**Density, transverse speed of sound and longitudinal speed of sound across crystals of space group Pm that contain silicon**

I ran PET-MAD-S 1.6 calculations in UPET for 10 crystals of space group Pm that contain silicon. The table gives their density, transverse speed of sound and longitudinal speed of sound.

| crystal | density (g/cm³) | transverse speed of sound (km/s) | longitudinal speed of sound (km/s) |
|---|---|---|---|
| Si5GeSnC5 | 4.28 | 5.40 | 8.8 |
| Si6Ge3Sn7 | 4.70 | 2.51 | 4.5 |
| Si5PbN8 | 4.78 | 4.26 | 7.7 |
| LaZr3Si4 | 5.59 | 3.53 | 6.0 |
| Ti2TaNbSi8 | 5.72 | 4.10 | 6.9 |
| Ti3TaSi4 | 6.13 | 4.07 | 6.8 |
| Hf2SiGe3N8 | 6.33 | 2.20 | 5.5 |
| ZrHfPdSi | 9.20 | 2.17 | 4.7 |
| PdPtIr2Si4 | 11.40 | 2.98 | 5.3 |
| Pt4SiSn3 | 13.09 | 1.75 | 3.7 |

The density ranges from 4.28 g/cm³ for Si5GeSnC5 to 13.09 g/cm³ for Pt4SiSn3. Crystals with a higher density mostly have a lower transverse speed of sound. It is a tendency, not a strict rule.

Compare Ti2TaNbSi8 with Si6Ge3Sn7. Ti2TaNbSi8 has the higher density of the two, 5.72 g/cm³ against 4.70 g/cm³. Its transverse speed of sound is still higher, 4.10 km/s against 2.51 km/s. Si6Ge3Sn7 and Si5PbN8 have nearly the same density, 4.70 g/cm³ and 4.78 g/cm³. Their transverse speed of sound differs clearly, 2.51 km/s against 4.26 km/s. 3 crystals in the table contain germanium. Their mean density is 5.10 g/cm³, against 7.99 g/cm³ for the others.